Computed values of work function and density of states near the Fermi level: films that contain phosphorus

This table contains calculated work function and density of states near the Fermi level for 8 films that contain phosphorus. Method: LDA. Program: Quantum ESPRESSO. Lattice parameters and atomic positions come from an earlier relaxation with PBE.

```
crystal         crystal structure                     film  work function (eV)  DOS within 0.2 eV of the Fermi level (states/eV per atom)
Ir2P(111)            antifluorite                   12.9 Å               5.309                                                       0.43
InCuHg2P2(001)                  –   7 Å, Hg at the surface               5.286                                                       0.50
MnNiP(010)                   Pnma                    6.9 Å               4.915                                                       0.87
TaNbAsP(010)                 Imm2                   10.3 Å               4.873                                                       0.57
ScP(001)                        –  11 Å, Sc at the surface               4.636                                                       0.14
LaRu2P2(100)               I4/mmm                    8.1 Å               4.367                                                       0.68
YScP2(001)                      –   11 Å, Y at the surface               4.174                                                       0.14
BaNi2P2(100)               I4/mmm                    7.9 Å               4.029                                                       0.84
```

The work function is largest for Ir2P(111) (5.309 eV) and smallest for BaNi2P2(100) (4.029 eV). In this set, the density of states near the Fermi level shows no clear dependence on the work function.